## Table of volume per atom and density for crystals that contain indium

We calculate the volume per atom and density of 19 crystals that contain indium with RPBE, using SIESTA, and collect the results in the table below. The mean atomic mass is not a calculated result. It follows from the formula.

```
crystal	volume per atom (Å³)	density (g/cm³)	mean atomic mass (u)
SrLa2In (Heusler)	37.0	5.39	120.1
La2InRh2 (P4/mbm)	24.4	8.15	119.7
In3Sb2As (P3m1)	35.8	5.12	110.5
In2SbAs (P-4m2)	34.7	5.10	106.6
Ga3InSb4 (P-43m)	33.2	5.06	101.4
Sr3In (Fm-3m)	41.9	3.74	94.4
AlIn2As3 (P3m1)	28.7	4.64	80.2
Zr4In2BO (P-3m1)	19.3	6.68	77.7
GaIn2As2N (P3m1)	24.1	5.32	77.2
Mg3In3Ge2 (Pm)	24.1	4.84	70.3
Zn3InAs2P (P-6m2)	22.8	5.13	70.3
InN (rock salt)	13.6	7.87	64.4
In2CdO4 (spinel)	15.1	6.37	58.0
AlIn3N4 (Pmm2)	15.0	5.91	53.4
AlInP2 (R3m)	24.3	3.48	50.9
Ga3InN4 (Pm)	13.2	5.97	47.5
In3B5C (Amm2)	13.4	5.63	45.6
AlInO3 (cubic perovskite)	10.5	6.01	38.0
Mg2Al3InS8 (R-3m)	20.8	2.85	35.8
```

Sr3In shows the largest volume per atom in the table, at 41.9 Å³, while AlInO3 has the smallest, at 10.5 Å³. In most cases, a higher mean atomic mass goes together with a larger volume per atom. The tendency does not hold for Zr4In2BO and AlInP2. With 77.7 u against 50.9 u, Zr4In2BO has the higher mean atomic mass, yet its volume per atom (19.3 Å³) is smaller than that of AlInP2 (24.3 Å³). A further case is La2InRh2, which has a higher mean atomic mass than Sr3In (119.7 u and 94.4 u) but a volume per atom that is smaller than the one for Sr3In (24.4 Å³ versus 41.9 Å³). SrLa2In and La2InRh2 have nearly the same mean atomic mass (120.1 u and 119.7 u), but clearly different volumes per atom (37.0 Å³ and 24.4 Å³).